### Formation energy and bulk modulus for crystals of space group Pmmm

Here are formation energy and bulk modulus for 10 crystals of space group Pmmm. The calculations used PET-OMAD-S and were carried out in UPET 0.3.1.

```
crystal,formation energy (eV/atom),bulk modulus (GPa)
AgIrRu2,0.3706,229.33
Ti2AlCu,-0.2258,113.93
Ge4Se3S,-0.2448,63.20
TiTaRe2,-0.2494,247.85
GaIn3Te4,-0.2723,46.81
Ti3NbGe4,-0.4934,125.04
Ta3VC4,-0.6200,300.81
Hf3TiC4,-0.9534,233.94
CsGeI2Cl,-1.0709,20.75
Ti2Nb2CN3,-1.4161,277.24
```

The bulk modulus ranges from 20.75 GPa for CsGeI2Cl to 300.81 GPa for Ta3VC4. In this table, bulk modulus and formation energy show no clear relation. The 3 crystals that contain carbon have a mean bulk modulus of 270.66 GPa. The others have a mean of 120.99 GPa.